The table below gives maximum zone-centre phonon frequency without LO shift, Young's modulus, minimum optical phonon frequency and bulk modulus for 7 crystals of space group Imm2. All values were obtained from PET-OMat-S calculations carried out in UPET 0.3.1.

```
crystal    max. phonon at Γ, no LO shift (cm⁻¹)  Young's modulus (GPa)  min. optical phonon at Γ (cm⁻¹)  bulk modulus (GPa)
VNiPd                                     236.0                    185                              150                 190
AlGa2Sb3                                  305.8                     73                               59                  47
Al2GaSb3                                  305.8                     72                               62                  48
Ga3SbAsP                                  315.0                     87                               60                  57
Al2GaAs3                                  348.5                     99                               83                  64
Al2GaP3                                   431.4                    120                              114                  79
TiTa2CrO8                                 773.5                    230                              103                 184
```

A higher bulk modulus is mostly accompanied by a higher minimum optical phonon frequency in this set, though not in every case. Ga3SbAsP runs against this trend. Its bulk modulus is higher than that of Al2GaSb3 (57 GPa against 48 GPa), yet its minimum optical phonon frequency is lower (60 cm⁻¹ against 62 cm⁻¹). Taking only the 3 crystals that contain antimony, the mean minimum optical phonon frequency comes to 60 cm⁻¹. Over all other entries it is 112 cm⁻¹.